The numbers below are calculated, not measured: net spin moments per atom for 8 crystals of space group F-43m, obtained with LDA in GPAW. Before these calculations, the structures had been relaxed with a different method, PBEsol. The mean atomic mass is listed for reference. It is fixed by the composition, not computed.

| crystal | net moment per atom (μB) | mean atomic mass (u) |
|---|---|---|
| Mn2CoGe | 0.75 | 60.36 |
| NbMnTlCo | 0.00 | 102.79 |
| MnNiRhSn | 1.03 | 83.81 |
| MnGaNiPt | 0.99 | 94.61 |
| BaSrNiMoO6 | 0.20 | 47.56 |
| Ta4FeS8 | 0.31 | 79.70 |
| TaCoW2 | 0.32 | 151.89 |
| TaVCo4 | 0.00 | 77.94 |

The mean net spin moment per atom is 0.69 μB for the 4 crystals that contain manganese and 0.21 μB for all the others. Sorting by mean atomic mass doesn't put the net spin moment per atom values in any recognisable order for this table. Whether every one of these crystals can be made is a separate question that these calculations do not answer. Some exist only on paper.